Here are the surface energy and mean nearest-neighbour distance I calculated for 10 films with (10-10) faces, using EAM as implemented in LAMMPS.

```
crystal       crystal structure    film  surface energy (J/m²)  mean nearest-neighbour distance (Å)
Al(10-10)                   hcp   9.9 Å                  0.689                                2.730
TaW2(10-10)               P-3m1   3.9 Å                  2.883                                2.657
NiPd(10-10)                R-3m   5.4 Å                  1.725                                2.530
Ru(10-10)                   hcp   7.0 Å                  2.931                                2.649
Ni2Pd(10-10)          CdI2 type   9.1 Å                  1.676                                2.487
AlNi(10-10)                R-3m   3.9 Å                  1.850                                2.445
WMo2(10-10)           CdI2 type  11.5 Å                  2.556                                2.690
CoAg(10-10)                R-3m   5.4 Å                  1.307                                2.554
Ni(10-10)                   hcp  10.6 Å                  1.753                                2.461
Co(10-10)                   hcp   6.5 Å                  2.440                                2.441
```

I looked for a link between the surface energy and the mean nearest-neighbour distance, but within this table there is none that stands out. Of all the crystals in the table, Ru(10-10) has the highest surface energy, at 2.931 J/m², while Al(10-10) has the lowest, at 0.689 J/m².